**Results for crystals that contain germanium: mean nearest-neighbour distance and density**

For 12 crystals that contain germanium, mean nearest-neighbour distance and density were calculated with GFN1-xTB in tblite. The table sums up what came out.

```
crystal     structure  mean nearest-neighbour distance (Å)  density (g/cm³)
Si2GeN4           R3m                                1.883            4.640
Si2GeC          P-4m2                                2.125            3.585
Si7Ge2Sn2C         Cm                                2.290            3.818
Si6GeSn            P1                                2.431            3.213
SiGe             P3m1                                2.457            3.621
SiGe              R3m                                2.466            3.613
Si2GeSn         P-6m2                                2.474            4.175
SiGe2Sn         P-4m2                                2.497            4.803
Ge11Sn5          Pmm2                                2.503            5.436
Ge3Sn            C2/m                                2.510            5.341
Si4GeSn3          R3m                                2.520            4.320
Ge3Sn5          P-43m                                2.662            5.692
```

In most cases a larger mean nearest-neighbour distance goes along with a higher density. SiGe (R3m) and Si2GeN4 are a case where it does not hold. SiGe (R3m) has 2.466 Å for mean nearest-neighbour distance and Si2GeN4 has 1.883 Å, yet the density of SiGe (R3m) is lower, at 3.613 g/cm³ against 4.640 g/cm³. Close mean nearest-neighbour distance values do not guarantee close density values. Ge11Sn5 and Si4GeSn3 sit at 2.503 Å and 2.520 Å for mean nearest-neighbour distance, but at 5.436 g/cm³ and 4.320 g/cm³ for density.